Films with (110) faces and their calculated mean nearest-neighbour distance and surface energy

Table 1 gives calculated values of mean nearest-neighbour distance and surface energy for 18 films with (110) faces. The calculations used MACE-MPA-0 and were run in MACE 0.3.16.

| crystal | crystal structure | film | mean nearest-neighbour distance (Å) | surface energy (J/m²) |
|---|---|---|---|---|
| FeCo2Pt(110) | Pmmm | 6.3 Å | 2.498 | 1.79 |
| TiNb(110) | I4_1/amd | 4.6 Å | 2.654 | 1.76 |
| SrLi4N2(110) | I4_1/amd | 6.7 Å | 1.995 | 1.37 |
| Mg2ZnPd(110) | Heusler | 4.6 Å | 2.740 | 0.80 |
| V(110) | bcc | 4.2 Å | 2.474 | 2.37 |
| ZnSnP2(110) | I-42d | 6.0 Å | 2.412 | 0.67 |
| Pt(110) | fcc | 8.4 Å | 2.713 | 2.04 |
| MgZnO2(110) | P4/mmm | 8.5 Å | 2.139 | 0.68 |
| TiCrCN(110) | P4/mmm | 8.3 Å | 2.001 | 1.28 |
| CeHfN2(110) | P4/mmm | 9.5 Å | 2.287 | 0.76 |
| InN(110) | rock salt | 9.8 Å | 2.287 | 1.46 |
| Ti2N(110) | I4_1/amd | 4.4 Å | 1.963 | 2.46 |
| HfTiCrN3(110) | I4mm | 8.6 Å | 2.056 | 1.15 |
| FeRh(110) | CsCl type | 12.8 Å | 2.593 | 1.89 |
| AlSb(110) | zinc blende | 6.6 Å | 2.659 | 0.49 |
| TiRuO4(110) | I4_1md | 9.3 Å | 1.891 | 0.92 |
| CdTe(110) | zinc blende | 9.4 Å | 2.820 | 0.16 |
| Mn2ZnAl(110) | P4/mmm | 7.7 Å | 2.588 | 1.69 |

The surface energy varies without a clear dependence on the mean nearest-neighbour distance. The surface energy ranges from 0.16 J/m² for CdTe(110) to 2.46 J/m² for Ti2N(110).